Table of band gap and formation energy for crystals that contain magnesium

I calculated band gap and formation energy for 8 crystals that contain magnesium with r2SCAN, using GPAW 26.7.0. The results are collected in the table below.

| crystal | structure | band gap (eV) | formation energy (eV/atom) |
|---|---|---|---|
| Mg2ZrSnO6 | I4/m | 3.0 | -2.5047 |
| Mg3Zn3Cd2Se8 | Cmm2 | 2.1 | -1.0477 |
| Mg2GePbO4 | Cm | 1.9 | -1.7802 |
| Na2Mg2SbP | Cm | 0.8 | -0.5315 |
| MgScGa | half-Heusler | 0.2 | -0.3501 |
| Mg2Ni | I4/mcm | 0.0 | -0.1192 |
| Mg4Pd | Ccce | 0.0 | -0.1626 |
| MgCo6Ge6 | P6/mmm | 0.0 | -0.1041 |

In most cases a higher formation energy goes along with a smaller band gap. An exception is Mg3Zn3Cd2Se8: its formation energy (-1.0477 eV/atom) is higher than that of Mg2GePbO4 (-1.7802 eV/atom), yet its band gap (2.1 eV) is larger than that of Mg2GePbO4 (1.9 eV). The largest value of formation energy in this set, -0.1041 eV/atom, is that of MgCo6Ge6. The smallest, -2.5047 eV/atom, is that of Mg2ZrSnO6.